Mean nearest-neighbour distance and longitudinal speed of sound across crystals that contain nickel

This table holds mean nearest-neighbour distance and longitudinal speed of sound for 9 crystals that contain nickel, all calculated in UPET 0.3.1 at the PET-OMat-S level.

| crystal | structure | mean nearest-neighbour distance (Å) | longitudinal speed of sound (km/s) |
|---|---|---|---|
| Co2Ni3Si10 | R-3m | 2.31 | 6.63 |
| VNi2PtSi4 | Pm | 2.33 | 5.57 |
| Co6NiAg | P-6m2 | 2.48 | 5.39 |
| Ni3Cu | Cu3Au type | 2.49 | 5.73 |
| Ni3Cu3Ir2 | P2/c | 2.52 | 5.07 |
| FeCoNiPt | Pmmm | 2.57 | 4.98 |
| Zr2HfAl3Ni3 | Amm2 | 2.57 | 5.41 |
| CoNiPtRu | Pmmm | 2.59 | 5.09 |
| TaAlNiRu | P4mm | 2.62 | 5.03 |

At the top of the mean nearest-neighbour distance range is TaAlNiRu with 2.62 Å. At the bottom is Co2Ni3Si10 with 2.31 Å. In most pairs of crystals, the one with the higher longitudinal speed of sound has the smaller mean nearest-neighbour distance. An exception: Zr2HfAl3Ni3 has a higher longitudinal speed of sound than Ni3Cu3Ir2 (5.41 km/s, 5.07 km/s), while its mean nearest-neighbour distance of 2.57 Å is larger than the 2.52 Å of Ni3Cu3Ir2.